For 9 crystals that contain osmium, the densities were calculated with LDA, using VASP, and are given in the following table. The mean atomic mass given in the table is not a result of the calculations but follows directly from the chemical formula.

| crystal | structure | density (g/cm³) | mean atomic mass (u) |
|---|---|---|---|
| Li3Os | Cmmm | 7.1 | 53 |
| Li5Os3 | I4/mmm | 10.5 | 76 |
| ZrOs | CsCl type | 13.9 | 141 |
| TiOs | CsCl type | 14.1 | 119 |
| OsTc | CsCl type | 16.9 | 144 |
| PdOs | CsCl type | 17.5 | 148 |
| ZrOs3 | Cu3Au type | 18.2 | 165 |
| HfOs | CsCl type | 18.7 | 184 |
| IrOs | Imma | 22.9 | 191 |

A higher mean atomic mass goes, as a rule, with a higher density. The tendency does not hold for ZrOs and TiOs. With a mean atomic mass of 141 u, ZrOs exceeds TiOs (119 u), but the density of ZrOs, 13.9 g/cm³, is lower than that of TiOs, 14.1 g/cm³. The density in the series TiOs 14.1 g/cm³, ZrOs 13.9 g/cm³, HfOs 18.7 g/cm³, whose members differ only by one element descending its group, does not vary monotonically. The highest density in the table belongs to IrOs, with 22.9 g/cm³, and the lowest to Li3Os, with 7.1 g/cm³.